Crystals that contain vanadium: calculated elastic constant C12, Debye temperature and Young's modulus

For 9 crystals that contain vanadium, the elastic constant C12, Debye temperature and Young's modulus given below were computed with MACE at the MACE-MPA-0 level.

```
crystal      structure  C12 (GPa)  elastic Debye temperature (K)  Young's modulus (GPa)
VFeB             P-62m      129.1                         681.13                 329.18
TaVCN             P3m1      184.9                         478.76                 270.89
VPd3        Cu3Au type      135.0                         404.91                 237.49
VMn2Al         Heusler      129.1                         530.81                 223.42
V4Pd5           I4/mmm      104.2                         346.09                 159.21
V4Ni4Si3Pb       P-43m      104.3                         383.75                 144.36
V7Cu             Im-3m      134.3                         390.88                 137.06
TiVC               R3m      122.7                         378.36                  94.95
VBeAg2Se4          I-4       46.2                         199.96                  41.38
```

In general, the Debye temperature is higher where the elastic constant C12 is higher, although the relation is not strict. One departure from the trend concerns VPd3 and VFeB: the elastic constant C12 of VPd3 is higher (135.0 GPa versus 129.1 GPa), yet its Debye temperature (404.91 K) is lower than that of VFeB (681.13 K). Among the crystals considered, TaVCN has the highest elastic constant C12 (184.9 GPa), while VBeAg2Se4 has the lowest (46.2 GPa).